# Band gaps in crystals that contain gallium

Using VASP and the PBE0 method, we computed the band gaps for 10 crystals that contain gallium, and the table gathers them in one place. Before these calculations, each structure was relaxed with another method, LDA. One column is different in kind: the mean atomic mass is simply worked out from the formula of each crystal.

| crystal | structure | mean atomic mass (u) | band gap (eV) |
|---|---|---|---|
| GaInSb2 | P-4m2 | 107.02 | 1.263 |
| GaInAs2 | P-4m2 | 83.60 | 1.536 |
| Ga3SbAs2 | P3m1 | 80.13 | 1.200 |
| GaIn2P3 | Imm2 | 65.38 | 2.563 |
| GaIn2P3 | Cc | 65.38 | 2.653 |
| Ga3As2P | P3m1 | 65.00 | 2.556 |
| GaInP2 | P-4m2 | 61.62 | 2.688 |
| GaInN2 | P-4m2 | 53.14 | 2.225 |
| ScAlGaInO6 | R3 | 35.25 | 5.794 |
| Sc3GaO6 | R3 | 30.06 | 7.088 |

- The mean atomic mass and the band gap are broadly linked in an inverse way, in that crystals with a higher mean atomic mass mostly show a smaller band gap.
- The tendency does not hold everywhere. Compared with GaInN2, GaIn2P3 (Cc) has a higher mean atomic mass (65.38 u against 53.14 u) but a larger band gap (2.653 eV against 2.225 eV).
- The largest band gap belongs to Sc3GaO6 (7.088 eV), while Ga3SbAs2 has the smallest (1.200 eV).